Birefringence, electronic permittivity and minimum direct gap of crystals that contain titanium

We calculated the birefringence, electronic permittivity and minimum direct gap of 8 crystals that contain titanium with r2SCAN. The calculations used the unnamed code. The table gives the results.

| crystal | structure | birefringence, extraordinary less ordinary index | electronic relative permittivity | minimum direct gap (eV) |
|---|---|---|---|---|
| BaTiO3 | P4mm | −0.1515 | 5.5 | 2.7 |
| TiO2 | rutile | 0.2294 | 7.0 | 2.2 |
| BaTiO3 | R3m | −0.1101 | 5.2 | 3.3 |
| PbTiO3 | P4mm | −0.0647 | 5.9 | 3.2 |
| Ba2ZrTiO6 | Fm-3m | 0.0000 | 5.1 | 2.8 |
| SrTiO3 | I4/mcm | 0.0023 | 5.6 | 2.3 |
| SrTiO3 | cubic perovskite | 0.0000 | 5.6 | 2.6 |
| TiO2 | I4_1/amd | −0.0897 | 6.0 | 2.9 |

The minimum direct gap is largest for BaTiO3 (R3m), at 3.3 eV, and smallest for TiO2 (rutile), at 2.2 eV. Crystals with a larger minimum direct gap tend to have a lower birefringence. An exception is PbTiO3. Its minimum direct gap of 3.2 eV is larger than the 2.7 eV of BaTiO3 (P4mm). Its birefringence of -0.0647 is higher than the -0.1515 of BaTiO3 (P4mm).